Below are the band gaps of 9 crystals that contain boron. None of these numbers are measured. They come from HSEsol calculations done in the unnamed plane-wave code. For the structures themselves, a relaxation with rVV10 was done first, and these calculations start from it. The mean atomic mass is listed for reference. It is fixed by the formula rather than computed.

\begin{tabular}{lrrr}
\hline
crystal & structure & mean atomic mass (u) & band gap (eV) \\
\hline
AlBP2 & P-6m2 & 24.9 & 1.46 \\
AlB2Sb3 & Amm2 & 69.0 & 0.66 \\
AlBP2 & P3m1 & 24.9 & 0.00 \\
Al2B2AsN3 & P-6m2 & 24.1 & 0.00 \\
AlB2P3 & Amm2 & 23.6 & 1.36 \\
InB2N3 & C2/m & 29.7 & 1.15 \\
InB5N6 & P-6m2 & 21.1 & 0.00 \\
BP & P6\_3/mmc & 20.9 & 0.36 \\
AlBAs2 & P3m1 & 46.9 & 0.00 \\
\hline
\end{tabular}

The mean atomic mass does not say much about the band gap here. The two do not follow any clear pattern.